The following table gives the band gaps for 8 crystals that contain oxygen. These values come from TASK calculations carried out in VASP. The geometries entering these calculations had been relaxed with r2SCAN. No calculation enters the mean atomic mass, which is fixed by the chemical formula.

```
crystal              mean atomic mass (u)  band gap (eV)
ZrHf2TiO8 (Immm)                     52.0          3.527
Hf3PbO8 (Immm)                       72.6          2.391
SrNiSO2 (Cmcm)                       42.1          0.370
Ag2O (antifluorite)                  77.2          0.000
Hf3NbO8 (Cmmm)                       63.0          0.000
NbSnPb2O6 (P4/mmm)                   72.2          0.000
LaY2Sc3O9 (Cm)                       39.7          4.589
PbTiO3 (P2_1/m)                      60.6          3.919
```

Crystals with a higher mean atomic mass tend to have a smaller band gap. Compared with Hf3NbO8, Hf3PbO8 has a higher mean atomic mass (72.6 u against 63.0 u) but a larger band gap (2.391 eV against 0.000 eV), contrary to the trend. A second exception is found for PbTiO3 and SrNiSO2. PbTiO3 has the higher mean atomic mass of the two (60.6 u against 42.1 u), yet its band gap is larger than that of SrNiSO2 (3.919 eV against 0.370 eV).